# Elastic constant C11, Young's modulus and Debye temperature across crystals that contain tantalum

Here are 9 crystals that contain tantalum. Their elastic constant C11, Young's modulus and Debye temperature were calculated with SevenNet-l3i5 in SevenNet. Mean atomic mass comes straight from the formula, not from the calculations. Not all of these crystals are known to be makeable, and some exist only as calculations. These results don't settle that.

| crystal | C11 (GPa) | mean atomic mass (u) | Young's modulus (GPa) | elastic Debye temperature (K) |
|---|---|---|---|---|
| KLiTa2O6 (R3) | 182 | 50 | 63.4 | 284.1 |
| Ta3S4 (P6_3/m) | 140 | 96 | 125.0 | 301.2 |
| LiTa2AuO6 (R3) | 189 | 66 | 137.1 | 347.8 |
| Ta2Al3Ir (P6_3/mmc) | 259 | 106 | 157.6 | 304.3 |
| BaSrTa2O6 (P4/mmm) | 344 | 68 | 183.7 | 403.2 |
| Ta2CdO6 (P4_2/mnm) | 235 | 63 | 185.9 | 416.0 |
| Ta4VN5 (I4/m) | 433 | 84 | 197.3 | 353.7 |
| TaNbC2 (P-6m2) | 454 | 74 | 361.9 | 532.2 |
| HfTaC2 (P4/mmm) | 505 | 96 | 426.2 | 516.0 |

HfTaC2 has the highest elastic constant C11 (505 GPa), Ta3S4 the lowest (140 GPa). The Young's modulus and the elastic constant C11 tend to move together: higher Young's modulus, higher elastic constant C11.

One exception is Ta3S4. Its Young's modulus is higher than that of KLiTa2O6 (125.0 GPa vs 63.4 GPa), but its elastic constant C11 is lower (140 GPa vs 182 GPa). Mean elastic constant C11: 238 GPa for the 4 crystals that contain oxygen, 358 GPa for the others.